Calculations with rev-vdW-DF2 in VASP gave the volume per atom and band gap listed here. The table holds 14 crystals that contain strontium.

| crystal | structure | volume per atom (Å³) | band gap (eV) |
|---|---|---|---|
| SrSiS2F2 | Pmn2_1 | 20.25 | 2.32 |
| SrGeCl4 | P4/nmm | 25.12 | 3.04 |
| Sr2Pb2SO3 | Fmm2 | 21.17 | 0.64 |
| SrTiO3 | P4mm | 12.03 | 1.83 |
| SrSn2O3 | P4/nmm | 21.39 | 0.00 |
| SrClF | P4/nmm | 19.70 | 5.84 |
| SrGaSiH | P3m1 | 18.56 | 0.43 |
| Sr3Co2Cl2O5 | I4/mmm | 14.77 | 0.00 |
| SrGaCuP2 | I-4m2 | 19.16 | 0.00 |
| SrBiS2F | P4/nmm | 22.83 | 0.78 |
| Sr2Bi2Se5 | P-3m1 | 29.70 | 0.58 |
| SrGeS2 | Pmc2_1 | 23.16 | 0.86 |
| SrS | rock salt | 27.17 | 2.39 |
| SrO | rock salt | 17.22 | 3.24 |

There is no clear link between band gap and volume per atom in these data. The volume per atom ranges from 12.03 Å³ for SrTiO3 to 29.70 Å³ for Sr2Bi2Se5. 5 crystals here contain oxygen. Their mean volume per atom is 17.32 Å³. For the others, it is 22.85 Å³.